The table below lists the density of states near the Fermi level, mean nearest-neighbour distance and formation energy of 6 crystals that contain nitrogen, calculated with SCAN in GPAW 26.7.0. The column for mean atomic mass came from the formula alone, not from the calculations.

| crystal | DOS within 0.2 eV of the Fermi level (states/eV per atom) | mean atomic mass (u) | mean nearest-neighbour distance (Å) | formation energy (eV/atom) |
|---|---|---|---|---|
| TiN (zinc blende) | 0.4 | 30.9 | 1.981 | -1.6358 |
| TiN (rock salt) | 0.4 | 30.9 | 2.117 | -1.9343 |
| VN (rock salt) | 0.8 | 32.5 | 2.054 | -1.0872 |
| TiMoN2 (P-6m2) | 0.3 | 43.0 | 2.145 | -1.1446 |
| ZrMoN2 (P-6m2) | 0.2 | 53.8 | 2.200 | -1.0305 |
| HfMoN2 (P-6m2) | 0.2 | 75.6 | 2.195 | -1.0197 |

At the top of the range for formation energy was HfMoN2 with -1.0197 eV/atom. At the bottom was TiN (rock salt) with -1.9343 eV/atom. Crystals with a higher mean atomic mass mostly had a higher formation energy as well, though not in every case. The trend did not hold for TiMoN2 and VN: TiMoN2 had the higher mean atomic mass (43.0 u, against 32.5 u for VN), but its formation energy, -1.1446 eV/atom, was lower than that of VN, -1.0872 eV/atom. The 3 crystals that contain titanium had a mean formation energy of -1.5716 eV/atom, the others one of -1.0458 eV/atom. The formation energy rose steadily along TiMoN2 -1.1446 eV/atom, ZrMoN2 -1.0305 eV/atom, HfMoN2 -1.0197 eV/atom, a series in which one element was replaced by the next one down its group.